**Results for films with (010) faces: electron affinity, ionisation energy and mean nearest-neighbour distance**

Below are electron affinity, ionisation energy and mean nearest-neighbour distance for 8 films with (010) faces, as obtained from calculations with PBEsol in the unnamed code.

| crystal | crystal structure | film | electron affinity (eV) | ionisation energy (eV) | mean nearest-neighbour distance (Å) |
|---|---|---|---|---|---|
| Sc2Ge2Te4Se(010) | Cm | 11.5 Å | 3.95 | 4.9 | 2.71 |
| K2BiSbTe4(010) | C2/m | 4.5 Å | 2.77 | 4.3 | 2.97 |
| Si4Ge3SnC2(010) | Cm | 7.3 Å | 4.64 | 4.7 | 2.03 |
| ZnHg3Te2Se2(010) | Cm | 8.7 Å | 4.38 | 5.1 | 2.56 |
| NaCdSb(010) | Pnma | 7.1 Å | 3.71 | 4.1 | 2.94 |
| InCdAgSe3(010) | Cm | 8.5 Å | 4.44 | 5.5 | 2.56 |
| GeSnSb2Te5(010) | Cm | 6.1 Å | 3.77 | 4.4 | 2.78 |
| Cd4Se3S(010) | Cm | 10.6 Å | 4.36 | 5.8 | 2.55 |

Mean nearest-neighbour distance and electron affinity tend to move in opposite directions here. Crystals with a larger mean nearest-neighbour distance mostly show a smaller electron affinity. InCdAgSe3(010) and Cd4Se3S(010) do not follow this tendency. InCdAgSe3(010) has the larger mean nearest-neighbour distance (2.56 Å against 2.55 Å), but its electron affinity is larger (4.44 eV against 4.36 eV).